For 11 point defects in crystals that contain silicon, the outward shift of the neighbours and maximum shift of a host atom were calculated with Tersoff in LAMMPS 22 Jul 2025, and the results are collected in the table.

| crystal | crystal structure | defect | mean outward shift of neighbours (Å) | max. shift of a host atom (Å) |
|---|---|---|---|---|
| Si5Ge7 | Cm | Si vacancy (site 4 of 5), cell of 35 atoms | -0.592 | 2.5 |
| SiGe4 | Imm2 | Ge vacancy (site 3 of 5), cell of 29 atoms | -0.500 | 1.2 |
| SiO2 | Ima2 | O vacancy (site 1 of 3), cell of 35 atoms | -0.304 | 0.8 |
| Si3Ge7 | Imm2 | Si vacancy (next to 2 Ge and 2 Si), cell of 29 atoms | -0.187 | 0.6 |
| Si7C | Cm | C-on-Si antisite (site 6 of 7), cell of 32 atoms | -0.030 | 0.5 |
| Si5C | I-4m2 | Si vacancy (site 1 of 3), cell of 29 atoms | -0.374 | 0.5 |
| SiC | R3m | Si vacancy (site 2 of 5), cell of 69 atoms | 0.372 | 0.4 |
| Si5Ge | C2/m | Si vacancy (site 1 of 3), cell of 35 atoms | 0.205 | 0.2 |
| SiGe | C2/m | Ge vacancy (next to 2 Ge and 2 Si), cell of 31 atoms | 0.154 | 0.2 |
| Si5Ge3 | P3m1 | Ge vacancy (site 3 of 3), cell of 31 atoms | 0.126 | 0.1 |
| Si7Ge | C2/m | Ge-on-Si antisite (site 1 of 7), cell of 32 atoms | 0.032 | 0.0 |

On the whole, the crystals whose maximum shift of a host atom is larger are those whose outward shift of the neighbours is smaller. The trend does not hold everywhere. Compared with the Ge-on-Si antisite in Si7Ge, the Si vacancy in SiC has a larger maximum shift of a host atom (0.4 Å against 0.0 Å), but its outward shift of the neighbours is larger (0.372 Å against 0.032 Å). The maximum shift of a host atom ranges from 0.0 Å for the Ge-on-Si antisite in Si7Ge to 2.5 Å for the Si vacancy in Si5Ge7.